## Calculated values: elastic constant C12, elastic constant C11 and Young's modulus of crystals of three elements

All values below are calculated results, not measurements: elastic constant C12, elastic constant C11 and Young's modulus of 13 crystals of three elements, obtained with MACE-MPA-0 using MACE 0.3.16.

```
crystal	structure	C12 (GPa)	C11 (GPa)	Young's modulus (GPa)
Na3BrCl2	P-6m2	14	35.71	21
SiGe2Sn	P-4m2	35	88.79	61
Eu2TeS	P4/mmm	35	74.67	66
ZnHgSe2	P3m1	37	65.51	44
Al4CuIr	P4/mmm	43	219.76	142
ZnNiSe2	R-3m	59	130.64	85
MnCo6Pt	P4/mmm	61	327.93	239
NdMn6Si6	P6/mmm	91	197.98	192
MnInCu2	Heusler	102	127.84	100
MgCu4O5	R3m	119	175.77	53
Ti3TaC4	Pm-3m	125	649.66	530
TaAlPt2	P4/mmm	178	296.80	223
Ta5NbN6	P-62m	328	471.20	249
```

Sorting by elastic constant C11 roughly sorts by Young's modulus as well, with a higher elastic constant C11 usually meaning a higher Young's modulus. MgCu4O5 goes against this: its elastic constant C11 is higher than that of Eu2TeS (175.77 GPa against 74.67 GPa), yet its Young's modulus is lower (53 GPa against 66 GPa). Splitting the table, the 3 crystals that contain tantalum average 334 GPa in Young's modulus, against 100 GPa for all others. Of all entries, Ti3TaC4 has the highest Young's modulus, at 530 GPa. Na3BrCl2 has the lowest, at 21 GPa.